Below are the mean nearest-neighbour distance and electron affinity of 8 films that contain arsenic. Each value comes from an LDA calculation carried out in GPAW.

| crystal | crystal structure | film | mean nearest-neighbour distance (Å) | electron affinity (eV) |
|---|---|---|---|---|
| CaBe2As2(11-20) | P-3m1 | 9.5 Å | 2.351 | 3.26 |
| BaZn2As2(010) | Pnma | 8.4 Å | 2.572 | 3.29 |
| AlGaSbAs(11-20) | P3m1 | 4.1 Å | 2.433 | 3.99 |
| AlInAsP(11-20) | R3m | 8.1 Å | 2.409 | 4.29 |
| Ga2AsP(11-20) | R3m | 7.8 Å | 2.357 | 4.35 |
| Zn2Ge2BiAs3(110) | – | 8 Å, Bi at the surface | 2.417 | 4.48 |
| BeSnAs2(11-20) | R3m | 3.9 Å | 2.275 | 4.65 |
| AlIn3As4(010) | Cm | 6.3 Å | 2.520 | 4.92 |

Sorting the crystals by mean nearest-neighbour distance leaves their electron affinity without any recognisable pattern. For CaBe2As2(11-20) and Ga2AsP(11-20), the mean nearest-neighbour distances nearly agree at 2.351 Å and 2.357 Å, while the electron affinities, 3.26 eV and 4.35 eV, are clearly apart.